### Worked example on crystals that contain nitrogen: density and volume per atom

The values in the table were not taken from experiment but calculated with rev-vdW-DF2 in VASP: they gave the density and volume per atom of 14 crystals that contain nitrogen. Unlike the other columns, the mean atomic mass was not calculated but taken from the chemical formula.

```
crystal    structure  density (g/cm³)  mean atomic mass (u)  volume per atom (Å³)
HfNbCr2N2       P4mm             9.73                  67.2                11.477
NiPb2N2       I4/mmm             9.55                 100.2                17.427
NbN        rock salt             8.31                  53.5                10.680
MoBiN3          P4mm             8.06                  69.4                14.289
AuBNCl          P3m1             7.26                  64.3                14.705
Sn6N           P-31c             7.25                 103.8                23.766
BSbN2           C2/m             5.46                  40.1                12.199
CaRuN2           R3m             4.89                  42.3                14.347
Al2B2AsN3       P3m1             3.82                  24.1                10.466
ScBN2           Pmmn             3.63                  20.9                 9.590
B3SbN4          Pmm2             3.27                  26.3                13.329
BeSiN2         P-6m2             2.82                  16.3                 9.575
AlB3P2N2       P-6m2             2.31                  18.7                13.408
B8PN7           Fmm2             2.29                  13.5                 9.755
```

The table showed a tendency for the volume per atom to be larger in crystals whose mean atomic mass was higher. One exception was NbN. Its mean atomic mass of 53.5 u was higher than the 18.7 u of AlB3P2N2, but its volume per atom of 10.680 Å³ was smaller than the 13.408 Å³ of AlB3P2N2. We also recorded an exception for HfNbCr2N2 against CaRuN2. With mean atomic mass values of 67.2 u and 42.3 u, HfNbCr2N2 was the one with the higher mean atomic mass, but its volume per atom (11.477 Å³) was smaller than that of CaRuN2 (14.347 Å³). In this set, the volume per atom ranged from 9.575 Å³ for BeSiN2 to 23.766 Å³ for Sn6N.